Point defects in crystals that contain platinum: calculated outward shift of the neighbours and density of states near the Fermi level

The values in the table were obtained from PBE calculations in the unnamed code and cover the outward shift of the neighbours and density of states near the Fermi level of 14 point defects in crystals that contain platinum.

| crystal | crystal structure | defect | mean outward shift of neighbours (Å) | DOS within 0.4 eV of the Fermi level (states/eV per atom) |
|---|---|---|---|---|
| Ni3Pd2Pt3Si4 | Pm | Pt-on-Ni antisite (4-fold site), cell of 24 atoms | 0.07 | 0.21 |
| CoPt3Si4 | Pm | Pt vacancy (site 2 of 3), cell of 31 atoms | -0.13 | 0.25 |
| Pt3IrSi4 | Pm | Si-on-Pt antisite (site 3 of 3), cell of 32 atoms | 0.00 | 0.26 |
| Pt2Si3 | P6_3/mmc | Pt vacancy, cell of 29 atoms | -0.14 | 0.26 |
| Ni3Pt5Si6Ge2 | Pm | Si vacancy (site 6 of 6), cell of 31 atoms | 0.02 | 0.28 |
| PdPtSiGe | Pmc2_1 | Pt-on-Pd antisite, cell of 32 atoms | 0.00 | 0.28 |
| Pd2Pt2Si3Ge | Pm | Pd vacancy (next to 2 Ge, 4 Pt and 4 Si), cell of 31 atoms | -0.10 | 0.28 |
| NiPt3Si3Ge | Pm | Si-on-Ge antisite, cell of 32 atoms | -0.07 | 0.30 |
| Li2Ga4PtRh | R-3m | Rh-on-Li antisite, cell of 32 atoms | -0.01 | 0.33 |
| Ti4NiPt3Si8 | Pm | Ti vacancy (next to 2 Pt and 6 Si), cell of 31 atoms | -0.21 | 0.58 |
| FeCoNiPt | P4/mmm | Pt-on-Fe antisite, cell of 32 atoms | 0.04 | 0.89 |
| Fe2Ni2PdPt3 | Cmmm | Fe-on-Ni antisite, cell of 32 atoms | 0.01 | 0.91 |
| TiPt | Pmma | Pt-on-Ti antisite, cell of 32 atoms | -0.02 | 0.97 |
| Ni3Pt | Cu3Au type | Ni vacancy, cell of 31 atoms | -0.02 | 1.52 |

In this set, the outward shift of the neighbours was largest for the Pt-on-Ni antisite in Ni3Pd2Pt3Si4, with 0.07 Å, and smallest for the Ti vacancy in Ti4NiPt3Si8, with -0.21 Å. The density of states near the Fermi level did not follow the outward shift of the neighbours in any clear way across these crystals.